Crystals that contain germanium with their computed transverse speed of sound and density

For 7 crystals that contain germanium, the table gives the transverse speed of sound and density. These are calculated values, obtained with SevenNet-0 in SevenNet 0.13.0.

| crystal | transverse speed of sound (km/s) | density (g/cm³) |
|---|---|---|
| Y2SiGeO7 (Cm) | 3.426 | 4.21 |
| MgAg2GeSe2S2 (Fmm2) | 1.597 | 4.47 |
| SiGeSn2O8 (Cmm2) | 4.170 | 6.05 |
| GeTe (rock salt) | 2.422 | 6.13 |
| GeSnO4 (Pmmm) | 3.848 | 6.28 |
| LaFeGe (P-62m) | 1.481 | 7.14 |
| Hf2SiGeO8 (C2/m) | 3.881 | 7.55 |

The density does not appear to depend in any clear way on the transverse speed of sound for these crystals. The highest density in the table belongs to Hf2SiGeO8, at 7.55 g/cm³. At the other end, Y2SiGeO7 has the lowest density, at 4.21 g/cm³.